Electron affinity, minimum direct gap and ionisation energy computed for films that contain phosphorus

The following table gives calculated electron affinity, minimum direct gap and ionisation energy for 9 films that contain phosphorus. The calculations used HISS and were carried out with the unnamed code. The geometries used here were obtained from an earlier relaxation with HSE06.

| crystal | crystal structure | film | electron affinity (eV) | minimum direct gap (eV) | ionisation energy (eV) |
|---|---|---|---|---|---|
| Ca2PN3(001) | Cmce | 11.2 Å | 1.18 | 3.9 | 5.1 |
| ZnAlPS(11-20) | R3m | 13.4 Å | 3.71 | 3.1 | 6.6 |
| Al2Ga3SbP4(11-20) | R3m | 3.9 Å | 3.49 | 2.8 | 6.2 |
| ZnP2(100) | Pna2_1 | 13.8 Å | 3.16 | 2.7 | 5.6 |
| In4AsP3(11-20) | P3m1 | 6.3 Å | 4.00 | 2.1 | 6.0 |
| InHgPSe(11-20) | R3m | 8.4 Å | 4.11 | 2.0 | 6.1 |
| MgZn2P2(11-20) | P-3m1 | 7.8 Å | 3.23 | 1.9 | 5.2 |
| Cd2SiSnP4(100) | I-4 | 5.8 Å | 3.60 | 1.7 | 5.2 |
| Sr2ZnAsP(110) | Cmc2_1 | 16.3 Å | 1.63 | 1.5 | 3.1 |

The electron affinity and the ionisation energy broadly increase together: where the electron affinity is larger, the ionisation energy is usually higher. The tendency does not hold for In4AsP3(11-20) and Al2Ga3SbP4(11-20). Although the electron affinity of In4AsP3(11-20) is larger (4.00 eV compared with 3.49 eV), its ionisation energy, 6.0 eV, is lower than that of Al2Ga3SbP4(11-20), 6.2 eV.